The table lists the density, mean nearest-neighbour distance and formation energy of 15 crystals that contain silicon. All values were calculated with PBEsol in VASP 6.6.1.

| crystal | structure | density (g/cm³) | mean nearest-neighbour distance (Å) | formation energy (eV/atom) |
|---|---|---|---|---|
| Si3Ge2SnPb2C4 | P1 | 6.560 | 2.06 | 0.634 |
| ZrTiSi2O8 | P-4m2 | 2.036 | 1.67 | -3.008 |
| Co2NiRuSi8 | C2/m | 5.287 | 2.30 | -0.504 |
| V3FeSi4 | R3 | 5.385 | 2.35 | -0.521 |
| HfTaSi | Ima2 | 12.729 | 2.64 | -0.693 |
| Si5Ge6Sn | Pmm2 | 4.316 | 2.41 | 0.041 |
| Nb6InSi | Pm-3 | 8.457 | 2.58 | -0.197 |
| TiSi2O6 | C2 | 2.502 | 1.65 | -2.929 |
| CoNiPdRuSi8 | Cm | 5.448 | 2.32 | -0.436 |
| MnSi | CsCl type | 6.506 | 2.40 | -0.469 |
| TaNbW2Si8 | P-1 | 8.631 | 2.63 | -0.500 |
| Si3Ge3N8 | Cc | 4.290 | 1.77 | -0.717 |
| Y2Pt2SiTe | R3m | 9.020 | 2.70 | -1.094 |
| LaIn2SiGe | I4mm | 6.659 | 2.74 | -0.271 |
| Co2NiRuSi8 | Pmmm | 5.283 | 2.31 | -0.505 |

A larger mean nearest-neighbour distance usually goes with a higher density in this table. The trend fails for Si5Ge6Sn against Si3Ge2SnPb2C4. Mean nearest-neighbour distance: 2.41 Å and 2.06 Å. Density: 4.316 g/cm³ and 6.560 g/cm³. The density of Si5Ge6Sn is lower despite the larger mean nearest-neighbour distance. Top of the range in density: HfTaSi, 12.729 g/cm³. Bottom: ZrTiSi2O8, 2.036 g/cm³.